Below are maximum zone-centre phonon frequency without LO shift, shear modulus and elastic constant C44 for 11 crystals that contain magnesium. The values come from MACE-MPA-0 calculations run in MACE.

```
crystal     structure  max. phonon at Γ, no LO shift (cm⁻¹)  shear modulus (GPa)  C44 (GPa)
Mg4SiGeO8       F-43m                                 745.4               100.99     112.83
MgHfAl2O6          R3                                 690.7                93.02      85.98
Mg2ScAl3O8       R-3m                                 689.7                88.12      76.37
Mg5HgO6        P4/mmm                                 587.6                68.01      68.47
Mg2NbGeO6          R3                                 618.9                66.38      64.65
MgPt6PbO8        Pm-3                                 525.5                61.23      60.05
MgZn8CdO10       P3m1                                 563.2                36.22      30.16
MgCd2N2        I4/mmm                                 623.5                22.60      10.88
MgZn3TeS3        P3m1                                 333.4                21.55      18.57
MgAl2Ga         I-4m2                                 238.3                19.34      17.66
MgHgTeSe         P3m1                                 262.9                14.74      13.57
```

The table shows a tendency: a higher elastic constant C44 goes mostly with a higher shear modulus. Against the trend, MgAl2Ga has a higher elastic constant C44 than MgCd2N2, 17.66 GPa against 10.88 GPa, and a shear modulus that is lower, 19.34 GPa against 22.60 GPa. Mean elastic constant C44: 71.22 GPa for the 7 crystals that contain oxygen, 15.17 GPa for the others.